11 crystals of space group P-6m2, each with its shear modulus, maximum zone-centre phonon frequency without LO shift and elastic constant C11. The numbers come from my PET-OMAD-S calculations in UPET.

| crystal | shear modulus (GPa) | max. phonon at Γ, no LO shift (cm⁻¹) | C11 (GPa) |
|---|---|---|---|
| NbMo2CN2 | 191.7 | 661.6 | 542.30 |
| Ta2V2CN3 | 160.5 | 620.1 | 493.46 |
| ZrHfTiN3 | 142.7 | 666.2 | 450.07 |
| Ti4ZnSnN2 | 78.9 | 593.0 | 247.92 |
| ZrTiGe2 | 59.6 | 298.3 | 171.38 |
| Al6RhIr | 45.3 | 413.6 | 234.98 |
| La2ZnPtGe2 | 40.6 | 215.8 | 167.91 |
| BaAlGe | 34.1 | 336.8 | 102.70 |
| KIn6Cu4 | 24.7 | 173.8 | 85.75 |
| Mg6GaSb | 13.8 | 267.4 | 63.75 |
| RbSr2AsI2 | 12.0 | 180.5 | 34.58 |

Where the elastic constant C11 is higher, the shear modulus is mostly higher as well. One exception: Al6RhIr has a higher elastic constant C11 than ZrTiGe2, 234.98 GPa against 171.38 GPa, but its shear modulus is lower, 45.3 GPa against 59.6 GPa.